### Results: lattice parameter a and density of crystals of space group P4/nmm that contain nitrogen

For 7 crystals of space group P4/nmm that contain nitrogen, the lattice parameter a and density were computed with HSE06 using VASP, and the results are collected in the following table. No calculation is involved in the mean atomic mass, which is determined by the formula.

```
crystal  mean atomic mass (u)  a (Å)  density (g/cm³)
ScAlN2                     25   3.07              4.2
ScGaN2                     36   3.14              5.7
ScInN2                     47   3.23              6.5
CaHfN2                     62   3.92              6.6
BaZrN2                     64   4.15              5.9
BaHfN2                     86   4.11              8.1
HfPbN2                    103   4.01             10.8
```

- Of the crystals listed, BaZrN2 has the largest lattice parameter a, 4.15 Å, and ScAlN2 has the smallest lattice parameter a, 3.07 Å.
- When the crystals are compared in pairs, the one with the larger lattice parameter a usually also has the higher mean atomic mass.
- This does not hold for BaZrN2 compared with HfPbN2. With a larger lattice parameter a, 4.15 Å versus 4.01 Å, BaZrN2 nonetheless has a lower mean atomic mass, 64 u versus 103 u.
- Separating the 3 crystals that contain scandium from the others gives mean lattice parameters a of 3.15 Å and 4.05 Å, respectively.
- Descending the group for the exchanged element (ScAlN2 3.07 Å, ScGaN2 3.14 Å, ScInN2 3.23 Å), each step raises the lattice parameter a.